## Calculated mean nearest-neighbour distance, maximum zone-centre phonon frequency without LO shift and minimum optical phonon frequency for crystals that contain gallium

For 16 crystals that contain gallium, we calculated the mean nearest-neighbour distance, maximum zone-centre phonon frequency without LO shift and minimum optical phonon frequency with r2SCAN, using the unnamed plane-wave code. The results are collected in the following table. Unlike the other columns, the mean atomic mass is simply worked out from the formula.

\begin{tabular}{lrrrrr}
\hline
crystal & structure & mean nearest-neighbour distance (Å) & max. phonon at Γ, no LO shift (cm⁻¹) & min. optical phonon at Γ (cm⁻¹) & mean atomic mass (u) \\
\hline
Zn2GaPN4 & I-4 & 1.786 & 884 & 174.4 & 35.9 \\
ScZnGaO4 & R3m & 1.964 & 665 & 105.3 & 34.9 \\
InGaZnO4 & R3m & 1.981 & 648 & 90.1 & 44.8 \\
GaIn3N4 & P3m1 & 2.074 & 670 & 65.8 & 58.8 \\
AlGa4InN6 & Cmmm & 2.074 & 701 & 122.5 & 42.1 \\
ScGa3C3 & P6\_3/mmc & 2.087 & 700 & 77.4 & 41.5 \\
GaIn5N6 & P3m1 & 2.103 & 668 & 49.0 & 60.7 \\
Ba2NbGaO6 & P4/mmm & 2.143 & 689 & -91.7 & 53.3 \\
Ga4AsP3 & R3m & 2.369 & 382 & 60.5 & 55.8 \\
Ga2AsP & Cm & 2.384 & 369 & 70.0 & 61.3 \\
GaIn5P6 & P3m1 & 2.505 & 362 & 36.3 & 69.1 \\
GaIn3As4 & P3m1 & 2.572 & 250 & 37.7 & 89.2 \\
GaIn5As6 & P3m1 & 2.596 & 248 & 29.3 & 91.1 \\
AlGa & Cmcm & 2.682 & 270 & -44.2 & 48.4 \\
GaIn6Sb7 & R3 & 2.773 & 198 & 47.2 & 115.1 \\
GaIn5Sb6 & P3m1 & 2.793 & 200 & 23.4 & 114.5 \\
\hline
\end{tabular}

The mean nearest-neighbour distance and the maximum zone-centre phonon frequency without LO shift tend to move in opposite directions: where the mean nearest-neighbour distance is larger, the maximum zone-centre phonon frequency without LO shift is usually lower. ScGa3C3 and ScZnGaO4 go against this tendency. With a mean nearest-neighbour distance of 2.087 Å, ScGa3C3 is above ScZnGaO4 (1.964 Å), while the maximum zone-centre phonon frequency without LO shift of ScGa3C3, 700 cm⁻¹, is higher than that of ScZnGaO4, 665 cm⁻¹. Splitting the table helps here: the 4 crystals that contain nitrogen have an average maximum zone-centre phonon frequency without LO shift of 731 cm⁻¹, the other crystals one of 415 cm⁻¹. Zn2GaPN4 has the highest maximum zone-centre phonon frequency without LO shift of all entries (884 cm⁻¹), while GaIn6Sb7 has the lowest (198 cm⁻¹). A negative number in the phonon table stands for an imaginary frequency. It tells us that the structure is not stable in this form.